The table below lists the bulk modulus, mean nearest-neighbour distance and elastic constant C33 of 9 crystals of space group R3m, all calculated with SevenNet-0 in SevenNet 0.13.0. As always with such calculations, they do not show whether all of these crystals can be made, and some have only been studied on paper.

| crystal | bulk modulus (GPa) | mean nearest-neighbour distance (Å) | C33 (GPa) |
|---|---|---|---|
| Si3PbC4 | 156 | 1.82 | 196.7 |
| GaBP2 | 101 | 2.06 | 186.4 |
| GeSnCO | 103 | 2.10 | 123.0 |
| Hf5AlSiC3 | 160 | 2.40 | 251.2 |
| Si5Ge2Pb | 56 | 2.41 | 80.8 |
| Fe2Co2Ni | 104 | 2.49 | 348.3 |
| AlGa2In2As5 | 51 | 2.52 | 87.9 |
| Hf2NiPtGe2 | 140 | 2.54 | 177.7 |
| Cd2SeS | 47 | 2.60 | 73.8 |

The highest bulk modulus in the table belongs to Hf5AlSiC3 (160 GPa). The lowest belongs to Cd2SeS (47 GPa). Now compare elastic constant C33 with bulk modulus. On the whole, the crystals with a higher elastic constant C33 are also the ones whose bulk modulus is higher.

An exception appears with Fe2Co2Ni and Si3PbC4. Although Fe2Co2Ni has the higher elastic constant C33 (348.3 GPa against 196.7 GPa), its bulk modulus of 104 GPa is lower than the 156 GPa of Si3PbC4. The 3 crystals that contain carbon have a mean bulk modulus of 140 GPa. For the others, the mean is 83 GPa.